**Crystals of space group P4/nmm that contain arsenic: density, lattice parameter a and formation energy**

The table below lists the density, lattice parameter a and formation energy of 7 crystals of space group P4/nmm that contain arsenic, all calculated with PET-OMat-S in UPET 0.3.1.

```
crystal   density (g/cm³)  a (Å)  formation energy (eV/atom)
LaIr2As2            11.76  4.330                     -0.7987
CoRuAs               9.81  3.654                     -0.0709
Fe2As                7.73  3.730                     -0.0695
MnFeAs               7.54  3.762                     -0.1720
Cr2As                7.41  3.560                     -0.0317
Mn2As                7.38  3.643                     -0.1938
SrNi2As2             6.75  4.238                     -0.6477
```

The formation energy ranges from -0.7987 eV/atom for LaIr2As2 up to -0.0317 eV/atom for Cr2As. As a rule, crystals with a larger lattice parameter a have a lower formation energy, though there are exceptions. Not every pair follows this. The formation energy of Fe2As (-0.0695 eV/atom) is higher than that of Mn2As (-0.1938 eV/atom), even though Fe2As has a larger lattice parameter a, 3.730 Å against 3.643 Å.